## Minimum direct gaps of crystals that contain barium

Below are the minimum direct gaps of 7 crystals that contain barium. They were calculated with the unnamed code, using B3LYP. Before these calculations, the structures had been relaxed with r2SCAN. The column for mean atomic mass was derived from the chemical formula, not calculated.

```
crystal    structure  minimum direct gap (eV)  mean atomic mass (u)
Ba2ZrTiO6     P4/mmm                     3.76                 50.97
BaZnF4        Cmc2_1                     7.33                 46.45
BaWSe4        I4_1/a                     2.15                106.18
BaWS4         I4_1/a                     2.80                 74.90
Ba2HfTiO6     P4/mmm                     3.71                 59.70
BaWO4         I4_1/a                     6.68                 64.19
Ba2TiSnO6     P4/mmm                     3.81                 53.72
```

As a tendency, the minimum direct gap was smaller for crystals with a higher mean atomic mass. One exception was BaWO4: its mean atomic mass was higher than that of Ba2ZrTiO6 (64.19 u against 50.97 u), yet its minimum direct gap was larger (6.68 eV against 3.76 eV). Of all entries, the minimum direct gap of BaZnF4 was largest (7.33 eV), and that of BaWSe4 was smallest (2.15 eV). For BaWO4 6.68 eV, BaWS4 2.80 eV, BaWSe4 2.15 eV, in which one element moved down its group, the minimum direct gap went down at every step.

Whether each of these crystals can actually be made was not shown by the calculations. Some of them exist only on paper.